Calculated shear modulus, maximum zone-centre phonon frequency without LO shift and density for crystals of space group Pmm2 that contain silicon

The table below lists shear modulus, maximum zone-centre phonon frequency without LO shift and density for 11 crystals of space group Pmm2 that contain silicon. All values were calculated with PET-MAD-S 1.6 in UPET.

```
crystal     shear modulus (GPa)  max. phonon at Γ, no LO shift (cm⁻¹)  density (g/cm³)
BaCaAg2Si2                20.55                                 311.4             4.89
BaCaCd2Si2                25.28                                 315.6             4.65
BaCaCu2Si2                25.59                                 328.1             4.39
SiGeSn2                   28.54                                 338.1             5.02
Si5Ge8Sn3                 38.34                                 386.8             4.66
TiNbMo2Si4                74.16                                 412.9             6.20
Si5Ge2Sn5                 32.21                                 423.5             4.61
Ti2V2Si3Ge                67.43                                 432.2             5.17
W3MoSi7Ge                170.61                                 451.2             9.37
WMoSiC                    97.96                                 544.3            10.28
Si3SnC4                  152.31                                 852.9             4.47
```

Crystals with a higher shear modulus mostly have a higher maximum zone-centre phonon frequency without LO shift as well. It is a tendency, not a strict rule. Against this, Si5Ge8Sn3 has a higher shear modulus than Si5Ge2Sn5 (38.34 GPa against 32.21 GPa). Its maximum zone-centre phonon frequency without LO shift, 386.8 cm⁻¹, is lower than that of Si5Ge2Sn5, 423.5 cm⁻¹.